## Band gap, density and basal-plane lattice thermal conductivity at 300 K of crystals of space group P-3m1

This table brings together 6 crystals of space group P-3m1 and reports their band gap, density and basal-plane lattice thermal conductivity at 300 K, which we compute with PBEsol in GPAW. Unlike the other columns, the mean atomic mass needs no calculation, since the formula fixes it.

```
crystal   band gap (eV)  mean atomic mass (u)  density (g/cm³)  basal-plane lattice thermal conductivity at 300 K (W/(m K))
CaMg2P2           1.275                    30             2.36                                                          7.6
CaBe2P2           0.640                    24             2.53                                                         28.1
BaMg2P2           1.048                    50             3.34                                                          6.4
CaZn2P2           0.729                    47             4.17                                                          7.9
Ca2MgTe3          1.507                    81             4.60                                                          3.7
KIrS2             1.204                    74             6.17                                                         26.0
```

CaBe2P2 has the smallest band gap of the set and Ca2MgTe3 the largest, with 0.640 eV and 1.507 eV. A higher basal-plane lattice thermal conductivity at 300 K usually goes with a smaller band gap, although the trend is not strict. CaMg2P2 and BaMg2P2 run against this trend: CaMg2P2 has the higher basal-plane lattice thermal conductivity at 300 K (7.6 W/(m K) against 6.4 W/(m K)), yet its band gap is larger, 1.275 eV against 1.048 eV.

The band gaps from PBEsol usually fall below the measured ones.